Results for crystals of space group P-6m2: c-axis Drude plasma energy, basal-plane product of resistivity and mean free path and density of states near the Fermi level

The values in this table come from PBEsol calculations in VASP and cover the c-axis Drude plasma energy, basal-plane product of resistivity and mean free path and density of states near the Fermi level of 13 crystals of space group P-6m2.

```
crystal	c-axis Drude plasma energy (eV)	basal-plane product of resistivity and mean free path (×10⁻¹⁶ Ω m²)	DOS within 0.2 eV of the Fermi level (states/eV per atom)
SrAlSi	3.3	16.278	0.4
AlWC2	7.0	14.457	0.2
SrGeSn	3.7	14.079	0.4
Ag2AuBi	6.6	10.490	0.3
In2Ni3Pd	3.2	10.346	0.9
Zn3Pt	8.0	9.564	0.4
In3Ag	8.6	8.681	0.4
AgSn3	6.4	8.670	0.5
Co3Rh	5.2	6.356	1.1
IrMo3	5.2	6.218	0.9
AlRh3	3.9	6.158	1.2
AlRu5	3.4	5.651	0.7
Ru5Mo	6.7	5.398	0.9
```

Ranking the crystals by density of states near the Fermi level and by basal-plane product of resistivity and mean free path gives broadly opposite orders, with a higher density of states near the Fermi level usually meaning a smaller basal-plane product of resistivity and mean free path. In2Ni3Pd departs from this tendency: its density of states near the Fermi level is higher than that of AgSn3 (0.9 states/eV per atom against 0.5 states/eV per atom), yet its basal-plane product of resistivity and mean free path is larger (10.346 ×10⁻¹⁶ Ω m² against 8.670 ×10⁻¹⁶ Ω m²). The comparison of Co3Rh with AlRu5 gives another counterexample. Although Co3Rh has the higher density of states near the Fermi level of the two (1.1 states/eV per atom against 0.7 states/eV per atom), its basal-plane product of resistivity and mean free path is larger than that of AlRu5, at 6.356 ×10⁻¹⁶ Ω m² against 5.651 ×10⁻¹⁶ Ω m². The largest basal-plane product of resistivity and mean free path belongs to SrAlSi (16.278 ×10⁻¹⁶ Ω m²), the smallest to Ru5Mo (5.398 ×10⁻¹⁶ Ω m²).